For 17 crystals that contain silicon, the table gives the formation energy, volume per atom and density as we calculate them with SevenNet-0+D3(BJ), using SevenNet.

| crystal | formation energy (eV/atom) | volume per atom (Å³) | density (g/cm³) |
|---|---|---|---|
| SiC (R3m) | -0.33 | 10.268 | 3.2 |
| Mg6SiGe2 (Immm) | -0.23 | 20.885 | 2.8 |
| Si5GeN8 (F-43m) | -1.00 | 8.595 | 4.5 |
| SiO2 (P3_121) | -2.87 | 12.623 | 2.6 |
| Si3CO8 (C2) | -2.35 | 11.623 | 2.7 |
| ZnSiN2 (R3m) | -0.64 | 10.563 | 4.8 |
| In4Si3GeO14 (R-3m) | -2.14 | 10.013 | 6.3 |
| TiSi3O8 (R-3m) | -2.84 | 18.869 | 1.9 |
| Zn2SiO4 (I-42d) | -2.09 | 11.586 | 4.6 |
| Zr2SiSnO8 (Cmm2) | -2.73 | 11.528 | 5.5 |
| Al2SiGeO7 (Cm) | -2.64 | 10.571 | 3.8 |
| Si2GeO6 (C222) | -2.44 | 14.696 | 2.8 |
| SiO2 (P4_12_12) | -2.86 | 13.857 | 2.4 |
| SiGeO4 (C2) | -2.25 | 15.164 | 3.0 |
| SiO2 (P3_221) | -2.87 | 12.624 | 2.6 |
| SiGeN2O (Cc) | -1.20 | 12.847 | 3.7 |
| MnSiN2 (P3m1) | -0.57 | 10.018 | 4.6 |

Of all entries, Mg6SiGe2 shows the largest volume per atom (20.885 Å³) and Si5GeN8 the smallest volume per atom (8.595 Å³). As a tendency, the table pairs a higher density with a smaller volume per atom. SiGeO4 and SiO2 (P3_121) go against this tendency. The density of SiGeO4 is higher (3.0 g/cm³ against 2.6 g/cm³), yet its volume per atom is larger (15.164 Å³ against 12.623 Å³). SiGeO4 is denser than SiO2 (P3_121) despite its larger volume per atom. The reason is the mean atomic mass, which is 27 u for SiGeO4 and 20 u for SiO2 (P3_121). The mean volume per atom comes to 10.506 Å³ for the 4 crystals that contain nitrogen and to 13.408 Å³ for the others.